## Computed band gap and volume per atom of crystals of space group R-3c

Here we have 9 crystals of space group R-3c. Their band gap and volume per atom were computed with PBEsol, using the unnamed plane-wave code.

| crystal | band gap (eV) | volume per atom (Å³) |
|---|---|---|
| Zr3O2 | 0.00 | 14.0 |
| LaMnO3 | 0.00 | 11.5 |
| LiBiSe3 | 0.00 | 24.1 |
| LiBiS3 | 0.00 | 21.6 |
| AgAu2Sn3 | 0.00 | 22.5 |
| Ca3N2 | 0.83 | 17.7 |
| CrBO3 | 1.40 | 8.5 |
| Lu2O3 | 3.96 | 13.4 |
| MgCO3 | 5.02 | 9.3 |

There is a clear tendency in the table for a larger volume per atom to come with a smaller band gap. The tendency does not hold for Ca3N2 compared with LaMnO3. Although the volume per atom of Ca3N2 is larger, at 17.7 Å³ against 11.5 Å³, its band gap of 0.83 eV is larger than the 0.00 eV of LaMnO3.

Of all entries, LiBiSe3 has the largest volume per atom, at 24.1 Å³, and CrBO3 the smallest, at 8.5 Å³. The 5 crystals that contain oxygen have a mean volume per atom of 11.3 Å³, and the others one of 21.5 Å³.